For 8 films that contain silicon, the mean nearest-neighbour distance and ionisation energy were calculated at the PBEsol level using GPAW. The results are collected in the following table.

| crystal | crystal structure | film | mean nearest-neighbour distance (Å) | ionisation energy (eV) |
|---|---|---|---|---|
| SiGeO4(001) | C2 | 6.3 Å | 1.64 | 8.10 |
| Si4Ge2SnC3(11-20) | P3m1 | 3.5 Å | 1.93 | 4.93 |
| Ge2SiN4(010) | P2_1/m | 6.1 Å | 1.74 | 6.25 |
| Si2GeC(110) | I-42d | 3.5 Å | 1.94 | 4.98 |
| NbSi2BiO8(100) | I-4m2 | 3.4 Å | 1.72 | 6.48 |
| Si2PbC3(11-20) | P3m1 | 9.9 Å | 1.88 | 4.31 |
| TiSiC2(11-20) | P3m1 | 9.7 Å | 1.88 | 4.30 |
| Y2Si2O7(010) | P2_1/c | 16.2 Å | 1.74 | 6.58 |

The ionisation energy ranges from 4.30 eV for TiSiC2(11-20) to 8.10 eV for SiGeO4(001). As a rule, though not without exception, a crystal with a larger mean nearest-neighbour distance has a lower ionisation energy. The trend does not hold for every pair. Si2GeC(110) has the larger mean nearest-neighbour distance (1.94 Å against 1.88 Å), yet its ionisation energy is higher than that of TiSiC2(11-20) (4.98 eV against 4.30 eV). Averaged over the 4 crystals that contain carbon, the ionisation energy is 4.63 eV, compared with 6.85 eV for the remaining crystals.